# Comparing crystals of space group R3m that contain tin by densities of states near the Fermi level

Using Quantum ESPRESSO and PBEsol, we calculated the densities of states near the Fermi level for 7 crystals of space group R3m that contain tin, and the table shows the results. Unlike the other properties, the mean atomic mass needs no calculation beyond simple arithmetic, since it comes straight from the formula.

| crystal | mean atomic mass (u) | DOS within 0.2 eV of the Fermi level (states/eV per atom) |
|---|---|---|
| Ge7Sn | 78.4 | 0.05 |
| Si5Ge4Sn | 55.0 | 0.10 |
| GeSn4C5 | 60.8 | 0.16 |
| Ge5Sn4C | 85.0 | 0.20 |
| Hf3GeSnC3 | 95.4 | 0.25 |
| Zr2Ge3Sn2C | 81.2 | 0.42 |
| Ge2SnPb5C2 | 132.4 | 0.46 |

No crystal in the table exceeds the density of states near the Fermi level of Ge2SnPb5C2, at 0.46 states/eV per atom, and none falls below that of Ge7Sn, at 0.05 states/eV per atom. There is a clear tendency here for a higher density of states near the Fermi level to come with a higher mean atomic mass. Not every crystal fits. Si5Ge4Sn has a density of states near the Fermi level of 0.10 states/eV per atom and Ge7Sn one of 0.05 states/eV per atom, so the density of states near the Fermi level of Si5Ge4Sn is higher. Yet the mean atomic mass of Si5Ge4Sn is lower: 55.0 u against 78.4 u.